## Calculated change in volume per atom, substitution energy and distance to the site's neighbours of point defects in crystals that contain antimony

The following table gives the change in volume per atom, substitution energy and distance to the site's neighbours of 17 point defects in crystals that contain antimony. Every value in it was calculated with rVV10 in the unnamed plane-wave code.

| crystal | crystal structure | defect | change in volume (%) | substitution energy (eV) | mean distance to neighbours (Å) |
|---|---|---|---|---|---|
| Sn2Sb2Te4S | P-3m1 | Br-doped, cell of 36 atoms | 0.3 | -0.6 | 3.274 |
| Bi3SbTe5Se | R3m | I-doped, cell of 40 atoms | 1.9 | 0.0 | 3.254 |
| GeSb4Te7 | P-3m1 | Pb-doped, cell of 48 atoms | -0.1 | -0.3 | 3.235 |
| SnSb2Te4 | R-3m | Bi-doped, cell of 28 atoms | 0.5 | 0.6 | 3.213 |
| SbTe | P-3m1 | Sn-doped, cell of 48 atoms | -0.3 | -0.3 | 3.185 |
| Sb4Te3Se3 | C2/m | Pb-doped, cell of 30 atoms | 0.3 | -0.3 | 3.179 |
| GaGe2SbTe4Se | P3m1 | Bi-doped, cell of 36 atoms | 0.7 | -0.2 | 3.168 |
| AlGe2SbTe5 | P3m1 | Zn-doped, cell of 36 atoms | 0.6 | 0.3 | 3.167 |
| Sb8Se3 | R-3m | Br-doped, cell of 33 atoms | 1.2 | -0.3 | 3.142 |
| GeSb2Te4 | R3m | Ag-doped, cell of 28 atoms | -2.5 | 0.6 | 3.070 |
| Bi2Sb2Te3Se3 | R3m | Br-doped, cell of 40 atoms | 0.2 | -0.3 | 3.061 |
| Sb2Te3 | R-3m | Pd-doped, cell of 35 atoms | -2.3 | 0.3 | 2.863 |
| GeSb2Te3Se | R3m | As-doped, −1.5% biaxial strain in the (0001) plane, cell of 28 atoms | -0.4 | 0.4 | 2.826 |
| Sb2TeSe2 | R3m | Ti-doped, cell of 35 atoms | -0.6 | -1.2 | 2.776 |
| Ge2Sb2Te5 | P-3m1 | Ru-doped, cell of 36 atoms | -2.2 | 0.5 | 2.769 |
| Sb2Te2Se | R-3m | Si-doped, cell of 35 atoms | -1.5 | 1.9 | 2.732 |
| GeBiSb3Se7 | P3m1 | Ti-doped, cell of 48 atoms | -0.8 | -1.5 | 2.695 |

- Broadly, I see change in volume per atom and distance to the site's neighbours rising and falling together here, in the sense that a larger change in volume per atom tends to come with a larger distance to the site's neighbours.
- I would point to Br-doped Sb8Se3 and Pb-doped GeSb4Te7 as a case that goes against this. Although Br-doped Sb8Se3 has the larger change in volume per atom (1.2 %, compared with -0.1 %), its distance to the site's neighbours (3.142 Å) is smaller than that of Pb-doped GeSb4Te7 (3.235 Å).
- Another exception I want to point out is Ti-doped Sb2TeSe2 against Ag-doped GeSb2Te4: Ti-doped Sb2TeSe2 has the larger change in volume per atom (-0.6 % versus -2.5 %), but its distance to the site's neighbours of 2.776 Å is smaller than the 3.070 Å of Ag-doped GeSb2Te4.
- At one end of the range in change in volume per atom stands I-doped Bi3SbTe5Se with 1.9 %, at the other Ag-doped GeSb2Te4 with -2.5 %.

I treat all defects as neutral, with energies referred to atoms exchanged with the pure elements.